The following values of mean nearest-neighbour distance, surface energy and density of states near the Fermi level were obtained from r2SCAN calculations in the unnamed code for 9 films that contain nickel.

```
crystal        crystal structure    film  mean nearest-neighbour distance (Å)  surface energy (J/m²)  DOS within 0.2 eV of the Fermi level (states/eV per atom)
NiPt3Si4(010)             P2_1/m   7.1 Å                                2.305                   1.64                                                       0.34
NiSi(001)                   Pmmn   9.4 Å                                2.336                   2.03                                                       0.40
NbAl5Ni2(100)             I4/mmm   5.9 Å                                2.466                   1.90                                                       0.40
BeNi(110)              CsCl type   5.5 Å                                2.215                   2.54                                                       0.41
AlNi(110)              CsCl type   8.1 Å                                2.429                   1.76                                                       0.47
MgNi2Sn(110)             Heusler  12.9 Å                                2.585                   1.10                                                       0.49
YNi2B2C(100)              I4/mmm   5.3 Å                                1.824                   2.39                                                       0.49
Y2Ni2Ge(100)                Immm   4.1 Å                                2.481                   1.37                                                       0.74
VNi3(100)                 I4/mmm   7.1 Å                                2.397                   2.98                                                       1.15
```

Of all crystals listed, VNi3(100) has the highest surface energy (2.98 J/m²), while MgNi2Sn(110) has the lowest (1.10 J/m²). As a general tendency, the mean nearest-neighbour distance is smaller where the surface energy is higher. An exception is found in NbAl5Ni2(100) and NiPt3Si4(010): although the surface energy of NbAl5Ni2(100) is higher (1.90 J/m² against 1.64 J/m²), its mean nearest-neighbour distance is larger than that of NiPt3Si4(010) (2.466 Å against 2.305 Å).